For 12 crystals of space group Cmcm we calculated the formation energy and volume per atom with PBE in VASP, and the table collects the results. The mean atomic mass is not a calculated result. It follows directly from the formula.

```
crystal      formation energy (eV/atom)  mean atomic mass (u)  volume per atom (Å³)
Hf3Pt2Si3                         -1.00                126.24                  16.6
LuRe2SiC                          -0.43                117.50                  15.4
Er2Mn2Ge3                         -0.50                 94.61                  18.2
Hf3Fe2Si3                         -0.77                 91.43                  15.3
Nd5MgMn2Al2                       -0.03                 90.93                  26.4
Zn3Co5Ge2                         -0.04                 63.61                  13.2
Sr2Ni2Si3                         -0.33                 53.84                  19.1
Ni2PdC2                            0.46                 49.57                  10.6
Y2ZrO5                            -3.56                 43.63                  15.9
Ti2MnGaSi3                        -0.48                 43.52                  14.4
DyAl10Fe2                         -0.35                 41.85                  15.6
VPO4                              -2.24                 24.32                  11.1
```

If you scan the formation energy column, the top value belongs to Ni2PdC2 with 0.46 eV/atom and the bottom value to Y2ZrO5 with -3.56 eV/atom. If you look for a relation between the mean atomic mass and the formation energy here, you won't find a clear one. Y2ZrO5 and Ti2MnGaSi3 have nearly the same mean atomic mass, 43.63 u and 43.52 u, but their formation energy differs clearly: -3.56 eV/atom against -0.48 eV/atom.